Calculated shear modulus and elastic constant C44 for crystals of two elements

This entry gives shear modulus and elastic constant C44 for 17 crystals of two elements. The values come from PET-OMat-S calculations in UPET.

```
crystal             shear modulus (GPa)  C44 (GPa)
YBr3 (ReO3 type)                  13.92       6.80
HfO2 (P4_2/nmc)                   55.30      12.76
SiSe2 (I-42d)                     12.70      20.03
La2Pb (P6_3/mmc)                  18.38      20.75
La2Sn (P6_3/mmc)                  20.33      24.20
ZnS (P4_2/mnm)                    28.11      24.97
Ge3As4 (P-43m)                    28.13      36.57
PtSi4 (P4/nbm)                    40.01      37.82
Ag2O (CdI2 type)                  27.08      41.81
Be12Ni (I4/mmm)                   74.41      46.26
SmO (rock salt)                   80.23      61.86
TiRu (CsCl type)                 108.48      88.89
InMo7 (Im-3m)                     76.87      91.56
VSi2 (P6_422)                    134.36     120.68
Mn3Co4 (R-3m)                    139.52     126.26
NbRh3 (Cu3Au type)               135.99     172.48
SiC4 (R-3m)                      257.72     239.92
```

A higher shear modulus mostly goes with a higher elastic constant C44 in this table. Compare HfO2 with Ag2O. HfO2 has the higher shear modulus (55.30 GPa against 27.08 GPa), but its elastic constant C44 is lower (12.76 GPa against 41.81 GPa). For elastic constant C44, the top value is 239.92 GPa, for SiC4. The bottom value is 6.80 GPa, for YBr3.